# Distance to the site's neighbours and change in volume per atom computed for a set of point defects in crystals that contain copper

Each of the 17 point defects in crystals that contain copper in the table was calculated with PET-OMat-S in UPET, and the table gives the resulting distance to the site's neighbours and change in volume per atom.

| crystal | crystal structure | defect | mean distance to neighbours (Å) | change in volume (%) |
|---|---|---|---|---|
| SrCuO2 | P4/mmm | 12.5% Al | 1.860 | 0.18 |
| Ba2YCu3O7 | Pmmm | 7.14% N | 1.878 | 0.09 |
| BeCu3O4 | P3m1 | 25% N | 1.889 | 2.17 |
| SrCu2O3 | Cmmm | 8.33% N | 1.900 | 0.03 |
| Cu2GeO4 | I4_1/amd | Au-doped, cell of 28 atoms | 2.028 | 5.62 |
| Cu2O | Pn-3m | F-doped, cell of 24 atoms | 2.035 | 2.77 |
| CuBiSeO | P4/nmm | S-doped, cell of 32 atoms | 2.375 | -0.89 |
| CuP2 | P2_1/c | Zn-doped, cell of 24 atoms | 2.458 | 1.36 |
| Co4Cu3 | P3m1 | 4.17% Ni | 2.505 | -0.01 |
| Cu3PS4 | Pmn2_1 | 3.12% Sb | 2.508 | 1.27 |
| MgCuBi | half-Heusler | Sn-doped, cell of 24 atoms | 2.690 | -1.29 |
| CuBiTeO | P4/nmm | Ni-doped, cell of 32 atoms | 2.720 | -0.42 |
| Cu3Pt | Cu3Au type | 12.5% Pb | 2.721 | 2.21 |
| Cu3Sn | P6_3/mmc | 16.7% Mn | 2.745 | 1.80 |
| Al4CuRu | P4/mmm | 12.5% Zn | 2.786 | -0.21 |
| Al4Cu | I4/mmm | 25% Ge | 2.846 | 4.42 |
| Cu5AgSn2 | Amm2 | 5% Au | 2.855 | 1.69 |

No clear connection between distance to the site's neighbours and change in volume per atom can be seen among these crystals. Of all the entries, Au-doped Cu2GeO4 reaches the largest change in volume per atom and Sn-doped MgCuBi the smallest, with 5.62 % and -1.29 % respectively. Among the 3 crystals that contain bismuth, the change in volume per atom averages -0.87 %. For the remaining crystals, the average is 1.67 %. Although the distance to the site's neighbours of Sn-doped MgCuBi (2.690 Å) is close to that of Cu3Pt with 12.5% Pb (2.721 Å), the two differ noticeably in change in volume per atom, with -1.29 % against 2.21 %.